The table lists longitudinal speed of sound, bulk modulus and phonon-limited resistivity at 300 K for 9 crystals that contain tantalum. I calculated every value with PBEsol, running the unnamed code.

```
crystal             longitudinal speed of sound (km/s)  bulk modulus (GPa)  resistivity from phonons at 300 K (μΩ cm)
TaWN (P3m1)                                      5.242                 316                                         35
Ta2NbCN2 (Amm2)                                  6.739                 310                                         22
TaNbVN3 (P-6)                                    7.444                 304                                         22
Ti2TaNbC4 (P4/mmm)                               8.508                 302                                         17
TaMoCO (P3m1)                                    5.875                 272                                         65
TaMo2 (I4/mmm)                                   5.670                 259                                          4
Ta3Mo (P4/mmm)                                   4.407                 224                                         11
TiTaMo2 (P4mm)                                   5.325                 205                                         15
TiTa2Si6 (C222)                                  7.076                 183                                         13
```

Crystals with a higher phonon-limited resistivity at 300 K mostly have a higher bulk modulus as well, though not in every case. TaMoCO and Ta2NbCN2 go the other way. The phonon-limited resistivity at 300 K is 65 μΩ cm for TaMoCO and 22 μΩ cm for Ta2NbCN2, so higher for TaMoCO, but the bulk modulus of TaMoCO is lower, 272 GPa against 310 GPa.